### Computed density, mean nearest-neighbour distance and minimum direct gap for crystals that contain hydrogen

For 17 crystals that contain hydrogen, the table lists density, mean nearest-neighbour distance and minimum direct gap. These are calculated values, obtained with r2SCAN+D3(BJ) in VASP 6.6.1.

```
crystal   structure  density (g/cm³)  mean nearest-neighbour distance (Å)  minimum direct gap (eV)
MgAl2H8       P-3m1            1.090                                 1.63                      5.6
H2O          C222_1            1.195                                 1.06                      6.1
H10C15O2        P-1            1.503                                 1.15                      1.9
H4CSN2     P2_12_12            1.522                                 1.14                      4.0
LiH3CO3      Pna2_1            1.610                                 1.20                      5.8
HCl          Cmc2_1            1.662                                 1.30                      6.5
H2C3S2       P2_1/c            1.806                                 1.31                      1.4
ScH4NF4      I4/mcm            2.329                                 1.51                      6.8
CaGeH6          R-3            2.504                                 1.74                      2.6
HBr          Cmc2_1            3.060                                 1.45                      5.3
AlHO2        Cmc2_1            3.181                                 1.44                      6.3
NaTi2HO5         Cm            3.309                                 1.71                      0.7
GaH2N          P3m1            3.502                                 1.29                      3.9
HBr        P6_3/mmc            3.851                                 1.94                      1.4
NaZr2HO5         Cm            4.155                                 1.81                      3.7
SrPbH4       P4/nmm            5.675                                 2.21                      1.0
NaHf2HO5         Cm            6.872                                 1.80                      3.5
```

SrPbH4 has the largest mean nearest-neighbour distance in the table, at 2.21 Å, and H2O the smallest, at 1.06 Å. If you compare two crystals, the one with the higher density usually has the larger mean nearest-neighbour distance as well. GaH2N goes against this: its density is higher than that of MgAl2H8 (3.502 g/cm³ against 1.090 g/cm³), yet its mean nearest-neighbour distance is smaller (1.29 Å against 1.63 Å). In NaTi2HO5 1.71 Å, NaZr2HO5 1.81 Å, NaHf2HO5 1.80 Å, with only one element going down the group, the mean nearest-neighbour distance goes up and down rather than following a steady trend.